# Crystals that contain oxygen: calculated band gaps

For 13 crystals that contain oxygen, the band gaps were calculated with PBEsol using FLEUR MaX-R8.1 and are given below. The crystal structures were relaxed beforehand with r2SCAN. The column with the mean atomic mass follows from the formula alone.

| crystal | mean atomic mass (u) | band gap (eV) |
|---|---|---|
| Sr2TiNbO6 (P4/mmm) | 41.2 | 0.00 |
| CoNiO2 (R-3m) | 37.4 | 0.00 |
| Sb2O3 (Fdd2) | 58.3 | 3.12 |
| TiGeO4 (I-4m2) | 30.7 | 2.42 |
| LaAlO3 (P3m1) | 42.8 | 2.14 |
| Cs2Ge2O3 (R-3m) | 65.6 | 0.93 |
| VPb2O4 (I4/mmm) | 75.6 | 0.00 |
| Sc3InO (Pm-3m) | 53.1 | 0.00 |
| CaCo2O4 (Cmcm) | 31.7 | 0.00 |
| LuYAl2O6 (P-3m1) | 41.4 | 3.48 |
| Zr5Sn3O (P6_3/mcm) | 92.0 | 0.00 |
| BiO2 (C2/c) | 80.3 | 1.30 |
| LaAgO2 (R-3m) | 69.7 | 2.87 |

The mean atomic mass does not follow the band gap in any clear way here.